# Tabulated density and volume per atom of crystals that contain arsenic

The table below lists the density and volume per atom of 11 crystals that contain arsenic, calculated with SevenNet-0 in SevenNet 0.13.0. The mean atomic mass requires no calculation, since it is determined by the formula alone.

| crystal | density (g/cm³) | volume per atom (Å³) | mean atomic mass (u) |
|---|---|---|---|
| AlGaAsP (I2_12_12_1) | 3.794 | 22.17 | 50.7 |
| AuAsO3 (C2/c) | 5.193 | 20.46 | 64.0 |
| Ga4As3P (Cm) | 4.836 | 22.95 | 66.8 |
| Al2Ga3InAs6 (P3m1) | 4.646 | 24.65 | 69.0 |
| AlGaIn2As4 (Cm) | 4.875 | 26.65 | 78.3 |
| In3AsP2 (I-4m2) | 4.877 | 27.31 | 80.2 |
| EuNi2As2 (I4/mmm) | 8.155 | 17.07 | 83.8 |
| LuPb2AsS6 (P4/mmm) | 5.799 | 24.53 | 85.7 |
| La2AsN (P4/nmm) | 6.127 | 24.85 | 91.7 |
| SnAs (rock salt) | 6.496 | 24.75 | 96.8 |
| IrAs2 (P2_1/c) | 10.487 | 18.05 | 114.0 |

Among these crystals, IrAs2 has the highest density, at 10.487 g/cm³, and AlGaAsP the lowest, at 3.794 g/cm³. For most pairs of crystals, the one with the higher density also has the higher mean atomic mass. The comparison of AuAsO3 with Al2Ga3InAs6 departs from the trend: the density is 5.193 g/cm³ for AuAsO3 and 4.646 g/cm³ for Al2Ga3InAs6, but the mean atomic mass is 64.0 u and 69.0 u, so AuAsO3 has the lower value. Density equals mean atomic mass over volume per atom, so the larger volume per atom of Al2Ga3InAs6, 24.65 Å³ against 20.46 Å³ for AuAsO3, makes it the less dense crystal despite its heavier atoms. The trend also fails for EuNi2As2 relative to La2AsN. Although the density of EuNi2As2, at 8.155 g/cm³, is higher than the 6.127 g/cm³ of La2AsN, the mean atomic mass of EuNi2As2 is lower, with 83.8 u compared with 91.7 u. The lower density of La2AsN despite its heavier atoms follows from its volume per atom, 24.85 Å³ compared with 17.07 Å³ for EuNi2As2. The 4 crystals that contain gallium have a mean density of 4.538 g/cm³, while the others average 6.733 g/cm³.

The calculations say nothing about whether these crystals can all be made. Some of them exist only on paper.